**Computed outward shift of the neighbours, defect formation energy and maximum shift of a host atom for point defects in crystals that contain copper**

We calculated the outward shift of the neighbours, defect formation energy and maximum shift of a host atom of 11 point defects in crystals that contain copper using r2SCAN as implemented in the unnamed code, and the results are collected in the following table.

```
crystal,crystal structure,defect,mean outward shift of neighbours (Å),defect formation energy (eV),max. shift of a host atom (Å)
CuSn,NiAs type,"Cu vacancy, cell of 31 atoms",-0.06,0.519,0.07
SrCu4As2,R-3m,"Cu vacancy (next to 4 As and 6 Cu), cell of 27 atoms",-0.07,-0.048,0.15
Al2CuAg,P2/m,"Cu vacancy, cell of 31 atoms",0.02,0.678,0.11
Cu2HgSnSe4,I-42m,"Sn-on-Se antisite, cell of 32 atoms",0.10,1.727,0.42
Cu2Ag10Sn3Sb,Pm,"Sb-on-Sn antisite (site 3 of 3), cell of 32 atoms",0.02,0.084,0.05
TiAl2NiCu4,Pmmm,"Ni-on-Ti antisite, cell of 32 atoms",-0.03,0.192,0.18
CuAg2Mo2,I4mm,"Ag-on-Cu antisite, cell of 25 atoms",0.06,0.567,0.07
In2CuAgTe2Se2,C2,"In-on-Te antisite, cell of 32 atoms",-0.07,1.624,0.73
YCu,CsCl type,"Y vacancy, cell of 31 atoms",0.19,2.345,0.22
GaInCu2O4,P-3m1,"Ga-on-Cu antisite, cell of 32 atoms",0.03,0.185,0.10
CuGeAsSe,R3m,"Cu-on-As antisite, cell of 28 atoms",-0.03,1.091,0.30
```

In general, a higher defect formation energy goes along with a larger maximum shift of a host atom in this set. For the Cu vacancy in CuSn and the Cu vacancy in SrCu4As2 the tendency does not hold. With 0.519 eV, the defect formation energy of the Cu vacancy in CuSn is higher than the -0.048 eV of the Cu vacancy in SrCu4As2, yet its maximum shift of a host atom, 0.07 Å, is smaller than 0.15 Å.